# Computed values for crystals that contain silicon: refractive index, Young's modulus and formation energy

I calculated the refractive index, Young's modulus and formation energy of 7 crystals that contain silicon with PBE+D3(BJ), using VASP, and put the results in the table below. Calculations of this kind don't tell you whether all of these crystals can actually be made, and some of them exist only on paper.

```
crystal    structure  long-wavelength refractive index  Young's modulus (GPa)  formation energy (eV/atom)
SiS2            Ibam                              2.07                     20                     -0.7387
SiS2        P4_2/nmc                              2.31                     53                     -0.7020
SiS2           I-42d                              2.34                     53                     -0.7424
SiSeS           P3m1                              2.94                     77                     -0.5086
SiGe3C2O4         C2                              2.16                    127                     -0.9334
SiGeCO2       C222_1                              2.09                    133                     -1.1650
Si3GeC2O4         C2                              2.02                    137                     -1.3787
```

Of all the entries, Si3GeC2O4 comes out with the highest Young's modulus (137 GPa), while the lowest Young's modulus belongs to SiS2 (Ibam) (20 GPa). The formation energy and the Young's modulus run against each other fairly well: a higher formation energy mostly means a lower Young's modulus, with some exceptions. It doesn't hold for every pair. For SiSeS I get a formation energy of -0.5086 eV/atom and a Young's modulus of 77 GPa, for SiS2 (Ibam) a formation energy of -0.7387 eV/atom and a Young's modulus of 20 GPa, so SiSeS has the higher formation energy but its Young's modulus is higher. Taking only the 4 crystals that contain sulfur, the average Young's modulus is 51 GPa. The remaining crystals average 132 GPa.